# Results: Poisson's ratio, volume per atom, bulk modulus and transverse speed of sound for crystals that contain manganese

I ran PET-OMat-S calculations in UPET for 18 crystals that contain manganese and collected their Poisson's ratio, volume per atom, bulk modulus and transverse speed of sound in the table below. Whether every crystal here can actually be made is not something these calculations show. Some are only known on paper.

```json
[
  {"crystal": "MnCoB", "structure": "Pnma", "Poisson's ratio": 0.2060, "volume per atom (Å³)": 9.08, "bulk modulus (GPa)": 210.06, "transverse speed of sound (km/s)": 4.5},
  {"crystal": "MnCoNi", "structure": "I4mm", "Poisson's ratio": 0.0875, "volume per atom (Å³)": 10.61, "bulk modulus (GPa)": 95.06, "transverse speed of sound (km/s)": 3.5},
  {"crystal": "Mn4C", "structure": "Pm-3m", "Poisson's ratio": 0.2773, "volume per atom (Å³)": 10.78, "bulk modulus (GPa)": 226.01, "transverse speed of sound (km/s)": 4.1},
  {"crystal": "MnFe3", "structure": "R-3m", "Poisson's ratio": 0.2921, "volume per atom (Å³)": 11.19, "bulk modulus (GPa)": 170.11, "transverse speed of sound (km/s)": 3.2},
  {"crystal": "MnFeCo", "structure": "Cmmm", "Poisson's ratio": 0.2912, "volume per atom (Å³)": 11.37, "bulk modulus (GPa)": 165.09, "transverse speed of sound (km/s)": 3.1},
  {"crystal": "MnNi6Pt", "structure": "Fm-3m", "Poisson's ratio": 0.3016, "volume per atom (Å³)": 11.74, "bulk modulus (GPa)": 198.57, "transverse speed of sound (km/s)": 2.9},
  {"crystal": "MnFe6Pt", "structure": "Cmmm", "Poisson's ratio": 0.3140, "volume per atom (Å³)": 12.07, "bulk modulus (GPa)": 157.70, "transverse speed of sound (km/s)": 2.6},
  {"crystal": "MnFeCo2Ni2Pt2", "structure": "Pmmm", "Poisson's ratio": 0.2503, "volume per atom (Å³)": 12.49, "bulk modulus (GPa)": 154.74, "transverse speed of sound (km/s)": 2.8},
  {"crystal": "MnCoNiPd", "structure": "Pmmm", "Poisson's ratio": 0.2586, "volume per atom (Å³)": 12.52, "bulk modulus (GPa)": 133.87, "transverse speed of sound (km/s)": 2.9},
  {"crystal": "Mn2AsP", "structure": "P2_1/c", "Poisson's ratio": 0.2481, "volume per atom (Å³)": 13.10, "bulk modulus (GPa)": 156.45, "transverse speed of sound (km/s)": 3.7},
  {"crystal": "MnNi2Pt3Ru2", "structure": "Cmmm", "Poisson's ratio": 0.2547, "volume per atom (Å³)": 13.63, "bulk modulus (GPa)": 162.28, "transverse speed of sound (km/s)": 2.6},
  {"crystal": "MnAlNiAu", "structure": "Pmmm", "Poisson's ratio": 0.3122, "volume per atom (Å³)": 13.95, "bulk modulus (GPa)": 114.52, "transverse speed of sound (km/s)": 2.2},
  {"crystal": "V2MnCdO7", "structure": "C2", "Poisson's ratio": 0.3611, "volume per atom (Å³)": 14.16, "bulk modulus (GPa)": 83.02, "transverse speed of sound (km/s)": 2.5},
  {"crystal": "MnCoPt2", "structure": "P3m1", "Poisson's ratio": 0.3787, "volume per atom (Å³)": 14.19, "bulk modulus (GPa)": 169.18, "transverse speed of sound (km/s)": 1.7},
  {"crystal": "MgMn6Ge5Sn", "structure": "P-6m2", "Poisson's ratio": 0.2335, "volume per atom (Å³)": 14.80, "bulk modulus (GPa)": 105.02, "transverse speed of sound (km/s)": 3.1},
  {"crystal": "MnCrInCu", "structure": "P4mm", "Poisson's ratio": 0.3211, "volume per atom (Å³)": 15.95, "bulk modulus (GPa)": 86.43, "transverse speed of sound (km/s)": 2.2},
  {"crystal": "LaMn4In8", "structure": "I4/mmm", "Poisson's ratio": 0.3722, "volume per atom (Å³)": 19.31, "bulk modulus (GPa)": 164.91, "transverse speed of sound (km/s)": 2.3},
  {"crystal": "MnCu2SnSe2S2", "structure": "Fmm2", "Poisson's ratio": 0.3394, "volume per atom (Å³)": 22.28, "bulk modulus (GPa)": 59.81, "transverse speed of sound (km/s)": 2.1}
]
```

On the whole, the transverse speed of sound is lower where the volume per atom is larger. I note MgMn6Ge5Sn against MnFe6Pt as an exception: the volume per atom is 14.80 Å³ vs. 12.07 Å³, so the volume per atom of MgMn6Ge5Sn is larger, while its transverse speed of sound, 3.1 km/s, is higher than the 2.6 km/s I get for MnFe6Pt. Of all entries, MnCu2SnSe2S2 comes out with the largest volume per atom (22.28 Å³). The smallest volume per atom is that of MnCoB, at 9.08 Å³.